## Results for crystals of space group Pm that contain chlorine: refractive index, lattice parameter c and band gap

I've put the refractive index, lattice parameter c and band gap of 11 crystals of space group Pm that contain chlorine into the table below. The figures come from PBEsol calculations run in VASP.

```
crystal	long-wavelength refractive index	c (Å)	band gap (eV)
LaScBr4Cl2	2.07	8.44	2.283
La2Br5Cl	2.13	7.82	3.273
LaBr2Cl	2.10	7.79	3.369
CsRbGe2Cl6	1.75	8.02	3.628
LaBrCl2	2.04	7.58	3.656
K2IClO6	1.65	7.19	3.750
La2BrCl5	2.01	7.53	3.785
Ca2Br3Cl	1.79	6.75	4.483
Li4H8Br3ClO4	1.73	5.58	4.547
Ca2BrCl3	1.73	6.53	4.824
Li4H8BrCl3O4	1.68	5.43	5.079
```

The refractive index is highest for La2Br5Cl, at 2.13, and lowest for K2IClO6, at 1.65. The table suggests that the band gap tends to be smaller in crystals whose refractive index is higher, at least as a rule. Li4H8Br3ClO4 has a higher refractive index than K2IClO6 (1.73 against 1.65), but its band gap, 4.547 eV, is larger than that of K2IClO6, 3.750 eV. La2BrCl5 is another exception: its refractive index is higher than that of CsRbGe2Cl6 (2.01 against 1.75), yet its band gap is larger (3.785 eV against 3.628 eV).